**Density, formation energy and mean nearest-neighbour distance across crystals that contain ruthenium**

For 10 crystals that contain ruthenium, the table gives the density, formation energy and mean nearest-neighbour distance as calculated with PBEsol in the unnamed plane-wave code.

| crystal | structure | density (g/cm³) | formation energy (eV/atom) | mean nearest-neighbour distance (Å) |
|---|---|---|---|---|
| SrCaZrRuO6 | I-4 | 5.554 | −2.6065 | 2.09 |
| CoRu3Si8 | Pm-3m | 5.706 | −0.3802 | 2.32 |
| NiIr2RuSi8 | Pmmm | 7.318 | −0.4858 | 2.38 |
| CoCu4Ru | P4/mmm | 8.360 | 0.8500 | 2.40 |
| Pt2Ru2SiGe | R3m | 12.562 | −0.3158 | 2.43 |
| Al5Co2Ru3 | Cmmm | 7.390 | −0.6185 | 2.49 |
| Al4RhRu3 | Im-3m | 8.112 | −0.7612 | 2.58 |
| NiAgRu2 | P4/mmm | 11.411 | 0.5097 | 2.58 |
| AlRu7 | I4/mmm | 11.301 | 0.0232 | 2.61 |
| ZrTaNbRu3 | P4mm | 11.574 | −0.3598 | 2.71 |

Where the density is higher, the mean nearest-neighbour distance is usually larger too. Compare Pt2Ru2SiGe and AlRu7: the density of Pt2Ru2SiGe is higher (12.562 g/cm³ against 11.301 g/cm³), but its mean nearest-neighbour distance is smaller (2.43 Å against 2.61 Å). ZrTaNbRu3 has the largest mean nearest-neighbour distance in the table, 2.71 Å, and SrCaZrRuO6 the smallest mean nearest-neighbour distance, 2.09 Å.

Calculations like these leave open whether all the crystals can be made. Some of them exist only on paper.